The following table gives mean nearest-neighbour distance and density for 16 crystals that contain oxygen. The values were obtained with SevenNet-0, as implemented in SevenNet. Mean atomic masses are obtained from the chemical formula, not from the calculations.

```
crystal             mean nearest-neighbour distance (Å)  mean atomic mass (u)  density (g/cm³)
ScAl2InO6 (P2_1/c)                                1.847                  31.0             4.58
Ba2LaRuO6 (P-1)                                   2.190                  61.1             6.28
Ce2InRuO6 (P4/mmm)                                2.172                  59.2             7.34
Lu3YO6 (R3)                                       2.207                  71.0             8.05
MgHgO2 (R-3m)                                     2.046                  64.2             7.66
TaNbV2O8 (C222)                                   2.005                  42.0             5.40
HfTiSiSnO8 (I-4m2)                                1.835                  41.8             5.96
Zr2SiGeO8 (I-4)                                   1.802                  34.3             5.42
BaSrZr2O6 (P4/mmm)                                2.279                  50.3             5.54
Y2Si2O7 (P2_1/c)                                  1.757                  31.5             3.93
Sr3Hf2O7 (I4/mmm)                                 2.199                  61.0             6.77
TiO (C2/m)                                        2.037                  31.9             4.91
SnSiO4 (I4_1md)                                   1.823                  35.1             5.67
KNa2Ti2AgO6 (C2)                                  2.071                  32.1             3.70
HfTiO4 (Cmmm)                                     2.004                  48.4             6.86
LaAl2BiO6 (I-42m)                                 2.034                  49.8             7.48
```

The mean atomic mass and the mean nearest-neighbour distance tend to rise together: a higher mean atomic mass usually comes with a larger mean nearest-neighbour distance. The tendency fails for HfTiO4 and KNa2Ti2AgO6. Although HfTiO4 has the higher mean atomic mass, 48.4 u against 32.1 u, its mean nearest-neighbour distance of 2.004 Å is smaller than the 2.071 Å of KNa2Ti2AgO6. BaSrZr2O6 shows the largest mean nearest-neighbour distance in the table, 2.279 Å, while Y2Si2O7 shows the smallest, 1.757 Å.